# Crystals of space group I-4: band gaps

The table lists the band gaps of 13 crystals of space group I-4, calculated with TASK in GPAW 26.7.0. All calculations used structures previously relaxed with HSE06. The mean atomic mass is not a calculated result. It follows directly from the chemical formula.

```
crystal,band gap (eV),mean atomic mass (u)
MgCuAgSiS4,2.914,44
MgGa2SiAs4,1.550,61
CdCuAgSiTe4,1.126,103
ZnAg2SiS4,3.047,55
CuAgHgSiS4,1.085,66
GaInCu2S4,1.346,55
Zn2AlCuTe4,2.211,91
In2CuAgS4,1.037,66
CaMgPb2P4,1.324,75
ZnCuAgSiS4,2.309,49
CuAgHgSiTe4,0.550,114
AlGaCu2Se4,1.528,67
Sc2CuAgS4,1.891,49
```

Sorted by band gap, the crystals fall roughly into the reverse order by mean atomic mass. A larger band gap usually comes with a lower mean atomic mass. The tendency does not hold for Zn2AlCuTe4 and GaInCu2S4. The band gap of Zn2AlCuTe4, 2.211 eV, is larger than that of GaInCu2S4, 1.346 eV, but its mean atomic mass, 91 u, is higher than the 55 u of GaInCu2S4. The 3 crystals that contain zinc have a mean band gap of 2.522 eV. For the others the mean is 1.435 eV.